## Calculated values: defect formation energy and maximum gap near the Fermi level of point defects in crystals that contain niobium

Calculations with r2SCAN, performed in VASP, provide the defect formation energy and maximum gap near the Fermi level of the 6 point defects in crystals that contain niobium shown below.

| crystal | crystal structure | defect | defect formation energy (eV) | max. gap near the Fermi level (eV) |
|---|---|---|---|---|
| Ba3MgTaNbO9 | P3m1 | Ba vacancy (site 1 of 3), cell of 29 atoms | 9.982 | 3.216 |
| Sc2TaNbO8 | P2 | O vacancy (site 4 of 4), cell of 23 atoms | 7.091 | 2.993 |
| RbNbO3 | Amm2 | Rb vacancy, cell of 29 atoms | 4.929 | 2.729 |
| K2NbSbO6 | Pmm2 | O vacancy (site 5 of 5), cell of 39 atoms | 3.724 | 0.220 |
| LiNbO2 | P6_3/mmc | Li-on-Nb antisite, cell of 32 atoms | 2.108 | 0.251 |
| KNbO3 | R3m | O interstitial, cell of 36 atoms | 1.664 | 2.309 |

The highest defect formation energy belongs to the Ba vacancy in Ba3MgTaNbO9 (9.982 eV), the lowest to the O interstitial in KNbO3 (1.664 eV). Crystals with a larger maximum gap near the Fermi level generally have a higher defect formation energy as well. Against this tendency, the defect formation energy of the O interstitial in KNbO3 is lower than that of the O vacancy in K2NbSbO6, 1.664 eV as opposed to 3.724 eV, even though the O interstitial in KNbO3 has the larger maximum gap near the Fermi level of the two (2.309 eV as opposed to 0.220 eV). All defects considered are neutral. Their energies are given for atoms exchanged with the pure elements.